## Computed mean nearest-neighbour distance and effective electron mass of selected crystals that contain aluminium

The table below gives the mean nearest-neighbour distance and effective electron mass of 13 crystals that contain aluminium, calculated with rSCAN in GPAW 26.7.0.

```
crystal,mean nearest-neighbour distance (Å),electron mass (mₑ)
AlP (wurtzite),2.37,0.32
AlGa3P4 (P3m1),2.37,0.30
AlGaAsP (Pmm2),2.40,0.33
SrTiAl2O6 (R32),1.91,1.51
SrAl2B2S7 (R32),1.99,0.96
AlGaCu2O4 (P-3m1),1.89,0.55
Al2AsP (R3m),2.39,0.32
AlGa2BN4 (Pm),1.75,0.35
AlN (wurtzite),1.89,0.31
ZnAlGaSiAs4 (I-4),2.40,0.35
GaAlN2 (P-6m2),1.93,0.23
SrZrAl2O6 (I-42m),1.98,1.28
Al2InSbP2 (I-4m2),2.47,0.38
```

In this table, the effective electron mass and the mean nearest-neighbour distance show no clear relation to each other. The mean nearest-neighbour distance is largest for Al2InSbP2 and smallest for AlGa2BN4, with values of 2.47 Å and 1.75 Å.